6 films that contain cadmium, surface energy and band gap. All values calculated with PBE in VASP 6.6.1.

| crystal | crystal structure | film | surface energy (J/m²) | band gap (eV) |
|---|---|---|---|---|
| ZnCdBrN(11-20) | R3m | 5.2 Å | 0.062 | 0.624 |
| Na2CdSi(110) | F-43m | 4.9 Å | 0.246 | 0.000 |
| CdSn2Te3(10-10) | P-3m1 | 11.6 Å | 0.255 | 0.344 |
| CdNiSb4(001) | P2_1/c | 9.9 Å | 0.265 | 0.000 |
| ScCd3(0001) | P6_3/mmc | 7.4 Å | 0.773 | 0.000 |
| Ti2Cd(110) | I4/mmm | 8.1 Å | 1.586 | 0.000 |

The surface energy of Ti2Cd(110), 1.586 J/m², is the highest in the table. That of ZnCdBrN(11-20), 0.062 J/m², is the lowest. In most cases, the higher the surface energy, the smaller the band gap. Against the tendency: surface energy 0.255 J/m² for CdSn2Te3(10-10) and 0.246 J/m² for Na2CdSi(110), band gap 0.344 eV and 0.000 eV. The band gap of CdSn2Te3(10-10) is thus larger despite its higher surface energy.